This table collects calculated density of states near the Fermi level and work function for 9 films with (11-20) faces that contain silicon. The calculations were carried out in GPAW 26.7.0 with PBE. Before these calculations, the structures were relaxed using a different method, PBEsol.

```
crystal          crystal structure                    film  DOS within 0.2 eV of the Fermi level (states/eV per atom)  work function (eV)
TiTaSi2(11-20)                R-3m                   7.1 Å                                                       0.74                4.51
Si3Ge3C2(11-20)               P3m1                   5.0 Å                                                       0.41                4.69
HfTaSi2(11-20)                R-3m                   3.7 Å                                                       0.51                4.29
HfTiSi2(11-20)                R-3m                   3.8 Å                                                       1.18                4.44
NbSiC2(11-20)                  R3m                   9.6 Å                                                       0.32                3.93
SiSn(11-20)              NiAs type                   5.7 Å                                                       0.55                4.38
MgAl2Si2(11-20)                  –  8 Å, Al at the surface                                                       0.12                4.25
AlCo2Si2(11-20)              P-3m1                   5.8 Å                                                       0.59                4.73
BaSi2(11-20)                P6/mmm                   8.2 Å                                                       0.30                3.18
```

Looking at the density of states near the Fermi level, the two ends of the range are HfTiSi2(11-20) at 1.18 states/eV per atom and MgAl2Si2(11-20) at 0.12 states/eV per atom. The data suggest that the work function tends to increase with the density of states near the Fermi level, even if not every crystal follows this. HfTiSi2(11-20) and Si3Ge3C2(11-20) are a case where the tendency fails, since HfTiSi2(11-20) has the higher density of states near the Fermi level (1.18 states/eV per atom compared with 0.41 states/eV per atom) but a work function that is smaller (4.44 eV compared with 4.69 eV).